This entry collects the mean nearest-neighbour distance and elastic constant C12 of 11 crystals of two elements. All values come from PET-OMAD-S+D3(BJ) calculations run in UPET.

| crystal | structure | mean nearest-neighbour distance (Å) | C12 (GPa) |
|---|---|---|---|
| HfO2 | P4_2/nmc | 2.050 | 226.86 |
| GeO2 | rutile | 1.879 | 198.87 |
| AlN | zinc blende | 1.885 | 157.36 |
| Ag2O | Pn-3m | 2.019 | 98.06 |
| BAs | zinc blende | 2.052 | 84.67 |
| ScN | rock salt | 2.213 | 81.76 |
| InP | zinc blende | 2.522 | 58.08 |
| InAs | zinc blende | 2.611 | 47.75 |
| Na2O | Pn-3m | 2.139 | 32.57 |
| Sb2S3 | R-3m | 2.679 | 30.72 |
| SrCl2 | fluorite | 2.955 | 23.51 |

The mean nearest-neighbour distance and the elastic constant C12 largely move against each other, and a lower elastic constant C12 is found mostly among the crystals whose mean nearest-neighbour distance is larger. Among the crystals that break the pattern are HfO2 and AlN, where a larger mean nearest-neighbour distance for HfO2 (2.050 Å against 1.885 Å) goes with a higher elastic constant C12 (226.86 GPa against 157.36 GPa). Another departure from the trend appears with InP and Na2O. Although the mean nearest-neighbour distance of InP is larger (2.522 Å compared with 2.139 Å for Na2O), its elastic constant C12 (58.08 GPa) is higher than that of Na2O (32.57 GPa).